## Density and lattice parameter a of crystals of space group I4/mmm that contain arsenic

None of the values below were measured. The density and lattice parameter a of these 12 crystals of space group I4/mmm that contain arsenic were calculated with SCAN in VASP 6.6.1. The column for mean atomic mass is the exception here: it is read off the formula, not computed.

| crystal | density (g/cm³) | mean atomic mass (u) | a (Å) |
|---|---|---|---|
| BaRh2As2 | 7.76 | 98.60 | 4.029 |
| BaRu2As2 | 7.66 | 97.86 | 4.155 |
| EuNi2As2 | 8.49 | 83.84 | 4.053 |
| BaNi2As2 | 6.78 | 80.91 | 4.080 |
| BaFe2As2 | 6.90 | 79.77 | 3.905 |
| SrNi2As2 | 6.63 | 70.97 | 4.087 |
| RbNi2As2 | 5.53 | 70.54 | 4.004 |
| SrFe2As2 | 6.56 | 69.83 | 3.920 |
| CaNi2As2 | 6.32 | 61.46 | 4.045 |
| CaFe2As2 | 6.30 | 60.32 | 3.940 |
| KFe2As2 | 5.19 | 60.13 | 3.596 |
| As2SeO2 | 6.11 | 52.16 | 3.569 |

Looking at lattice parameter a alone, BaRu2As2 leads with 4.155 Å, and As2SeO2 trails with 3.569 Å. As a rule, lattice parameter a and mean atomic mass rise together in this table. SrNi2As2 and BaRh2As2 go against this tendency. SrNi2As2 has the larger lattice parameter a (4.087 Å against 4.029 Å), yet its mean atomic mass is lower than that of BaRh2As2: 70.97 u compared with 98.60 u. Split the table in two. The 5 crystals that contain nickel average 4.054 Å in lattice parameter a, the remainder 3.873 Å.